These are my PBEsol results from the unnamed code for 9 point defects in crystals that contain magnesium, listing the change in volume per atom and density of states near the Fermi level of each.

\begin{tabular}{lrrrr}
\hline
crystal & crystal structure & defect & change in volume (\%) & DOS within 0.4 eV of the Fermi level (states/eV per atom) \\
\hline
MgB2 & P6/mmm & Sn-doped, cell of 72 atoms & 0.659 & 0.22 \\
MgSnAs2 & R3m & Ge-doped, cell of 28 atoms & 0.462 & 0.23 \\
MgAu2Sn2Pb & R3m & 7.14\% Ge & -0.598 & 0.39 \\
Mg2AlIn & P2/m & Zn-doped, cell of 32 atoms & -0.345 & 0.39 \\
MgPt5P & P4/mmm & Sb-doped, cell of 28 atoms & 3.111 & 0.43 \\
MgRh6As4 & P-6m2 & Ni-doped, cell of 33 atoms & -0.612 & 0.47 \\
MgRhF6 & R-3 & Sb-doped, cell of 32 atoms & 1.399 & 0.51 \\
Mg3Sc & Cu3Au type & Li-doped, cell of 32 atoms & -0.274 & 0.88 \\
CeMgPd & P-62m & In-doped, cell of 27 atoms & 2.333 & 3.19 \\
\hline
\end{tabular}

The density of states near the Fermi level tells you little about the change in volume per atom in this table. I don't see a consistent pattern. The change in volume per atom ranges from −0.612 % for Ni-doped MgRh6As4 up to 3.111 % for Sb-doped MgPt5P.